This table presents the maximum atomic spin moment and work function of 6 films that contain antimony. The values were computed with PBEsol using SIESTA 5.4.2.

| crystal | crystal structure | film | max. spin moment of an atom (μB) | work function (eV) |
|---|---|---|---|---|
| RbMnSb(100) | P4/nmm | 4.6 Å | 3.822 | 1.8 |
| CrSb2(101) | I4/mcm | 4.2 Å | 3.708 | 3.9 |
| Cr2SbTe(11-20) | P-6m2 | 6.0 Å | 3.628 | 4.3 |
| Cr3SbP2(100) | – | 8 Å, Sb at the surface | 0.453 | 4.4 |
| CrSb(11-20) | NiAs type | 3.9 Å | 3.226 | 5.0 |
| CoSb2O6(100) | P4_2/mnm | 7.0 Å | 2.653 | 6.2 |

As a rule, those crystals whose work function is larger have a maximum atomic spin moment that is smaller. Not every pair follows the trend. CrSb(11-20), whose work function is larger than that of Cr3SbP2(100) (5.0 eV versus 4.4 eV), has a maximum atomic spin moment of 3.226 μB, which is larger than the 0.453 μB found for Cr3SbP2(100).